For 12 crystals that contain gadolinium, the elastic constant C13 and Poisson's ratio were calculated with MACE-MPA-0, using MACE, and are given in the following table. The mean atomic mass is determined by the formula alone and requires no calculation.

\begin{tabular}{lrrrr}
\hline
crystal & structure & mean atomic mass (u) & C13 (GPa) & Poisson's ratio \\
\hline
GdLuO3 & P3m1 & 76.0 & 101.5 & 0.39 \\
Gd2O3 & P-3m1 & 72.5 & 95.2 & 0.39 \\
GdLuO3 & P-3m1 & 76.0 & 103.2 & 0.38 \\
GdRu3Si2 & P6/mmm & 86.1 & 157.8 & 0.34 \\
Gd2AlGaO6 & R3 & 50.7 & 94.2 & 0.34 \\
KGdCo2O6 & P4/mmm & 41.0 & 123.9 & 0.31 \\
Gd2YO2 & I4/mmm & 87.1 & 39.2 & 0.30 \\
GdGaO3 & R3c & 55.0 & 70.9 & 0.29 \\
GdCdHg & P6\_3/mmc & 156.8 & 30.5 & 0.27 \\
KGdTe2 & R-3m & 112.9 & 17.6 & 0.26 \\
GdTlTeSe & R3m & 142.1 & 19.6 & 0.25 \\
GdZnTl & P6\_3/mmc & 142.3 & 32.5 & 0.22 \\
\hline
\end{tabular}

The elastic constant C13 and the Poisson's ratio tend to rise together across the table. The tendency does not hold for GdRu3Si2 and GdLuO3 (P3m1). With an elastic constant C13 of 157.8 GPa, GdRu3Si2 exceeds GdLuO3 (P3m1) (101.5 GPa), but the Poisson's ratio of GdRu3Si2, 0.34, is lower than that of GdLuO3 (P3m1), 0.39. A further exception is KGdCo2O6, whose elastic constant C13 of 123.9 GPa is higher than the 95.2 GPa of Gd2O3, while its Poisson's ratio of 0.31 is lower than that of Gd2O3 (0.39). Of the crystals listed, 7 contain oxygen. Their mean Poisson's ratio is 0.34, while that of the others is 0.27.